Minimum direct gap and layer spacing across a set of sheets that contain silicon

For this report, 7 sheets that contain silicon were studied. Their minimum direct gap and layer spacing, as calculated with PBE+D3(BJ) in GPAW, are shown in the table.

\begin{tabular}{lrr}
\hline
crystal & minimum direct gap (eV) & layer spacing (Å) \\
\hline
SiP2 & 0.99 & 6.9080 \\
Si3Ge3As2P4 & 1.18 & 6.4832 \\
Si2CO2 & 2.72 & 6.2648 \\
SiGe2P3 & 0.99 & 6.2775 \\
SiSn3S8 & 1.22 & 5.8293 \\
Si2AsP & 1.12 & 6.6544 \\
SiPbCS & 0.38 & 7.8858 \\
\hline
\end{tabular}

Looking at the minimum direct gap, the two ends of the range are Si2CO2 with 2.72 eV and SiPbCS with 0.38 eV. The minimum direct gap and the layer spacing tend to move in opposite directions, so a larger minimum direct gap usually comes with a smaller layer spacing. Si2AsP departs from this tendency: its minimum direct gap is larger than that of SiGe2P3 (1.12 eV against 0.99 eV), yet its layer spacing is larger (6.6544 Å against 6.2775 Å).